## Calculated mean nearest-neighbour distance and formation energy of crystals of space group Pmn2_1

Calculations with r2SCAN in VASP give the mean nearest-neighbour distance and formation energy of the 13 crystals of space group Pmn2_1 collected in the table.

| crystal | mean nearest-neighbour distance (Å) | formation energy (eV/atom) |
|---|---|---|
| Zn3WN4 | 1.93 | −0.4421 |
| ZnBi2O6 | 2.08 | −0.9663 |
| CoPtSiGe | 2.35 | −0.4281 |
| Zn2SeS | 2.36 | −0.9046 |
| PdPtSi2 | 2.42 | −0.6148 |
| Ti2Pt2SiGe | 2.49 | −0.9647 |
| In2SeS | 2.57 | −0.6664 |
| AlInSbAs | 2.57 | −0.3563 |
| Pd2GeSn | 2.58 | −0.4594 |
| InPd2Ge | 2.58 | −0.4828 |
| LaLu2ScS6 | 2.64 | −2.2940 |
| ZnCdTe2 | 2.69 | −0.5479 |
| GaInSb2 | 2.70 | −0.2234 |

In this table, formation energy and mean nearest-neighbour distance show no clear relation to each other. The formation energy ranges from −2.2940 eV/atom for LaLu2ScS6 to −0.2234 eV/atom for GaInSb2.